Surface energy and mean nearest-neighbour distance of films with (100) faces

r2SCAN calculations in the unnamed code gave the surface energy and mean nearest-neighbour distance listed here for 18 films with (100) faces.

| crystal | crystal structure | film | surface energy (J/m²) | mean nearest-neighbour distance (Å) |
|---|---|---|---|---|
| NiSi(100) | Pnma | 7.8 Å | 2.339 | 2.258 |
| Sc5AlN6(100) | C2/m | 19.9 Å | 1.230 | 2.160 |
| VNi2(100) | Immm | 7.5 Å | 2.862 | 2.385 |
| NbMo5(100) | P2/m | 11.0 Å | 3.291 | 2.608 |
| AuSn2(100) | Pbca | 6.9 Å | 0.626 | 2.722 |
| TaNb3S8(100) | Cmmm | 4.2 Å | 0.811 | 2.392 |
| LaClO(100) | P4/nmm | 6.2 Å | 0.836 | 2.561 |
| HfO2(100) | P4_2/nmc | 9.0 Å | 1.717 | 2.050 |
| InAu3Sb2(100) | I4/mmm | 5.9 Å | 0.636 | 2.751 |
| BiVO4(100) | I4_1/amd | 3.7 Å | 0.413 | 1.794 |
| HfTi3(100) | Imm2 | 9.0 Å | 1.961 | 2.817 |
| Sr5TeSe4(100) | I4/m | 19.9 Å | 0.549 | 3.080 |
| MgTaNbO6(100) | P-42_1m | 9.5 Å | 1.149 | 1.908 |
| HfTiSi3Ge(100) | C2 | 8.6 Å | 1.641 | 2.559 |
| ZrPtGe2(100) | Pmn2_1 | 4.1 Å | 1.183 | 2.620 |
| Mg2SbN3(100) | Cmc2_1 | 10.3 Å | 1.409 | 1.992 |
| Ba2CuO3(100) | Immm | 7.5 Å | 1.030 | 2.118 |
| Ti2N(100) | I4_1/amd | 10.3 Å | 2.040 | 2.038 |

These data show no clear trend of surface energy with mean nearest-neighbour distance. Similar in mean nearest-neighbour distance, at 2.385 Å and 2.392 Å, VNi2(100) and TaNb3S8(100) differ clearly in surface energy, at 2.862 J/m² and 0.811 J/m².